For 10 crystals that contain arsenic, the Young's modulus, bulk modulus and formation energy are given in the following table. The values were obtained from calculations with r2SCAN+D3(BJ) in VASP 6.6.1.

\begin{tabular}{lrrr}
\hline
crystal & Young's modulus (GPa) & bulk modulus (GPa) & formation energy (eV/atom) \\
\hline
In2SbAs (P-4m2) & 63.18 & 51.7 & -0.265 \\
AsPTe3 (C2/m) & 57.19 & 35.8 & 0.108 \\
SbAsTe3 (C2/m) & 48.53 & 30.6 & -0.044 \\
Ga2SbAs (P-4m2) & 99.54 & 64.2 & -0.287 \\
Al2SbAs (P-4m2) & 96.17 & 66.9 & -0.369 \\
SbAsTeSe2 (P2/m) & 53.04 & 33.7 & -0.093 \\
Al4SbAs3 (P-43m) & 104.57 & 72.2 & -0.473 \\
Al4As3P (P-43m) & 118.66 & 82.6 & -0.629 \\
Al4Sb3As (P-43m) & 88.60 & 62.0 & -0.285 \\
Mg2AsCl (P3m1) & 35.05 & 50.2 & -1.233 \\
\hline
\end{tabular}

The highest bulk modulus in the table is found for Al4As3P (82.6 GPa), and the lowest bulk modulus for SbAsTe3 (30.6 GPa). As a rule, crystals with a higher Young's modulus are seen to have a higher bulk modulus as well, although there are exceptions. Not all crystals follow the trend, as SbAsTeSe2 and Mg2AsCl show. The Young's modulus is higher for SbAsTeSe2 (53.04 GPa versus 35.05 GPa), but the bulk modulus of SbAsTeSe2, 33.7 GPa, is lower than that of Mg2AsCl, 50.2 GPa.